# On the band gap, lattice parameter b and lattice parameter a of crystals of space group P2/c that contain oxygen

The following table gives the band gap, lattice parameter b and lattice parameter a of 11 crystals of space group P2/c that contain oxygen. Every value in it was calculated with PBE in Quantum ESPRESSO 7.5.

```
crystal,band gap (eV),b (Å),a (Å)
Mn2SO4,0.37,4.65,5.84
Cd2SO4,1.74,4.63,6.25
Zn2SO4,2.47,4.51,5.55
ZrTiO4,2.78,5.53,5.52
HfTiO4,2.87,5.52,5.51
ZnWO4,2.87,5.82,4.74
YNbO4,3.41,5.49,5.13
LuNbO4,3.41,5.41,5.05
ZrSiO4,3.49,5.38,5.32
TaAlO4,3.65,5.52,4.56
LuTaO4,4.39,5.74,4.98
```

If we sort the table by lattice parameter a, TaAlO4 comes at one end with 4.56 Å and Cd2SO4 at the other with 6.25 Å. Where the band gap is larger, the lattice parameter a is mostly smaller. I would point to ZrSiO4 and ZnWO4 as a case that goes against this. Although ZrSiO4 has the larger band gap (3.49 eV, compared with 2.87 eV), its lattice parameter a (5.32 Å) is larger than that of ZnWO4 (4.74 Å). The mean lattice parameter a is 5.88 Å for the 3 crystals that contain sulfur and 5.10 Å for all others.